Table of refractive index and Young's modulus for crystals of space group C2

For 16 crystals of space group C2, we calculated the refractive index and Young's modulus with PBEsol, using VASP. The results are collected in the table below.

| crystal | long-wavelength refractive index | Young's modulus (GPa) |
|---|---|---|
| Al2Au2SeS3 | 2.84 | 51 |
| Li2Ga2TeSe3 | 2.55 | 42 |
| YAl2Ga2InN6 | 2.50 | 168 |
| Si3Ge3N8 | 2.28 | 311 |
| Mg3Zn2CdS6 | 2.24 | 59 |
| Li4ZrTiO6 | 2.17 | 193 |
| BaSrC4S4N4 | 1.87 | 28 |
| B3SbO6 | 1.86 | 84 |
| GeC3O8 | 1.83 | 181 |
| MgZn3Si4O12 | 1.78 | 138 |
| SiGeSn2O8 | 1.77 | 25 |
| Ga3AsP2O12 | 1.69 | 60 |
| Si2CO6 | 1.67 | 147 |
| NaLi3Al4O8 | 1.65 | 116 |
| Na3LiAl4O8 | 1.63 | 103 |
| TiSi2GeO8 | 1.63 | 37 |

Looking at the Young's modulus, the largest value belongs to Si3Ge3N8 (311 GPa) and the smallest to SiGeSn2O8 (25 GPa). The Young's modulus and the refractive index vary largely independently of each other across the table. Although their Young's modulus is nearly identical, 59 GPa for Mg3Zn2CdS6 and 60 GPa for Ga3AsP2O12, the two differ clearly in refractive index, with 2.24 and 1.69.